12 crystals that contain sodium with their maximum atomic spin moment and formation energy, calculated with PBE+U in VASP 6.6.1.

```
crystal,structure,max. spin moment of an atom (μB),formation energy (eV/atom)
NaSrMn2F7,Imma,4.7,-3.31
Na3Mn2FeO6,P-1,4.3,-1.94
Na4Mn7CoO16,P2/m,4.0,-1.89
NaMnP2O7,P-1,3.9,-2.54
Na2FeGeO4,Pmn2_1,3.7,-1.97
NaFe3Ir4O12,Immm,3.7,-1.28
Na2La2Mn3O10,I4/mmm,3.2,-2.47
Na3CoAg2O4,Pmn2_1,3.0,-1.10
NaCdNiF6,P-31c,2.3,-2.37
Na5NiO4,Pmn2_1,2.0,-1.43
NaCaVF6,P-31c,1.9,-3.55
NaLi3V4O12,C2,0.0,-2.42
```

Formation energy is highest for Na3CoAg2O4 (-1.10 eV/atom) and lowest for NaCaVF6 (-3.55 eV/atom). Formation energy shows no clear dependence on maximum atomic spin moment among these crystals. 9 crystals contain oxygen. Their mean formation energy is -1.89 eV/atom, that of the others -3.08 eV/atom.